The table below lists the densities of states near the Fermi level of 11 crystals that contain selenium, calculated with LDA (VWN) in FLEUR MaX-R8.1. Note the two steps: the structures were relaxed with rev-vdW-DF2, and the properties were calculated afterwards with a different method. Keep in mind that the mean atomic mass is given by the formula. It is not an output of the calculations.

```
crystal              mean atomic mass (u)  DOS within 0.2 eV of the Fermi level (states/eV per atom)
TaReSe2S2 (P-6m2)                   98.20                                                      0.737
Ga2Ge2Se5 (P-3m1)                   75.51                                                      0.195
GePbSe3 (R3m)                      103.35                                                      0.464
MoSnSe4 (P-6m2)                     88.42                                                      0.338
NbSeS (P-3m1)                       67.98                                                      0.910
Sr2Zr2Te3Se3 (Amm2)                 97.74                                                      0.210
ReMoTeSe3 (P3m1)                   107.78                                                      0.578
Pt3Te2Se4 (P3m1)                   128.48                                                      0.348
TaMoSe4 (P2/m)                      98.80                                                      0.533
VGe2SbSe5 (P3m1)                    79.20                                                      0.372
ReSnSe2S2 (P2/m)                    87.83                                                      0.580
```

The density of states near the Fermi level and the mean atomic mass vary here without any evident relation to each other.